The change in volume per atom, distance to the site's neighbours and substitution energy of sodium-doped crystals

The following table gathers the change in volume per atom, distance to the site's neighbours and substitution energy of 8 sodium-doped crystals. All values come from calculations with PET-OMat-S, carried out in UPET 0.3.1.

```
crystal    crystal structure                      defect  change in volume (%)  mean distance to neighbours (Å)  substitution energy (eV)
SrTi2PbO6               P4mm  Na-doped, cell of 40 atoms                  7.31                             2.88                      3.63
GaSb             zinc blende  Na-doped, cell of 32 atoms                  1.64                             2.88                      1.27
Ge                   diamond  Na-doped, cell of 32 atoms                  2.59                             2.73                      2.39
GaAs             zinc blende  Na-doped, cell of 32 atoms                  1.74                             2.69                      1.84
FeNi3             Cu3Au type  Na-doped, cell of 32 atoms                  1.79                             2.58                      2.70
HfMoCN                  P3m1  Na-doped, cell of 36 atoms                 −0.50                             2.40                      3.16
ZrHfTiN3                P3m1  Na-doped, cell of 24 atoms                 −0.21                             2.34                      2.12
HfTi2CN2                P3m1  Na-doped, cell of 24 atoms                 −0.38                             2.32                      4.07
```

The change in volume per atom is largest for Na-doped SrTi2PbO6, where it reaches 7.31 %, and smallest for Na-doped HfMoCN, where it comes to −0.50 %. On the whole, crystals with a larger distance to the site's neighbours also tend to have a larger change in volume per atom, although the trend is not without exceptions. Na-doped GaSb is one case that doesn't fit. Its distance to the site's neighbours of 2.88 Å is larger than the 2.58 Å of Na-doped FeNi3. Its change in volume per atom of 1.64 % is smaller than the 1.79 % of Na-doped FeNi3. Among the crystals, 3 contain nitrogen. Their change in volume per atom averages −0.36 %, and that of the others averages 3.01 %.